Below are 14 crystals that contain germanium. Their band gap, transverse speed of sound and Poisson's ratio were computed at the PBEsol level with Quantum ESPRESSO 7.5. The calculations do not produce the mean atomic mass. That value is fixed by the composition of each crystal.

\begin{tabular}{lrrrrr}
\hline
crystal & structure & band gap (eV) & mean atomic mass (u) & transverse speed of sound (km/s) & Poisson's ratio \\
\hline
Mg2TiGeO6 & R3 & 3.322 & 27 & 4.5 & 0.281 \\
HfSi4GeN8 & F-43m & 2.952 & 34 & 4.8 & 0.273 \\
HfGeO4 & P-42\_1m & 2.504 & 53 & 3.8 & 0.279 \\
SiGe3O8 & Immm & 2.280 & 31 & 5.0 & 0.251 \\
Ge5SnC6 & P31m & 2.163 & 46 & 4.8 & 0.188 \\
MgGa2GeN4 & I-4 & 1.970 & 37 & 4.2 & 0.271 \\
MgIn2GeN4 & I-4 & 0.883 & 48 & 3.4 & 0.298 \\
Ba3Al3SiGe2H3 & R3 & 0.632 & 56 & 3.0 & 0.191 \\
SiGe & wurtzite & 0.348 & 50 & 3.8 & 0.214 \\
Li2Al2SiGe & P-4m2 & 0.000 & 28 & 4.4 & 0.174 \\
Ni3Ge & Cu3Au type & 0.000 & 62 & 3.2 & 0.304 \\
SiGe2C & P-4m2 & 0.000 & 46 & 4.0 & 0.226 \\
SiGe2Sn3 & P3m1 & 0.000 & 88 & 2.3 & 0.281 \\
MoSiGe & I4mm & 0.000 & 66 & 4.7 & 0.170 \\
\hline
\end{tabular}

Compare any two crystals in the table. In most cases, the one with the higher mean atomic mass has the lower transverse speed of sound. MoSiGe and MgIn2GeN4 run against this tendency. Although MoSiGe has the higher mean atomic mass (66 u, compared with 48 u for MgIn2GeN4), its transverse speed of sound of 4.7 km/s is higher than the 3.4 km/s of MgIn2GeN4. Likewise, Ge5SnC6 does not follow the tendency when set beside Li2Al2SiGe. Its mean atomic mass of 46 u is higher than the 28 u of Li2Al2SiGe. Its transverse speed of sound of 4.8 km/s is nevertheless higher than the 4.4 km/s of Li2Al2SiGe. For SiGe3O8 the transverse speed of sound is 5.0 km/s, the highest value in the table. For SiGe2Sn3 it is 2.3 km/s, the lowest value.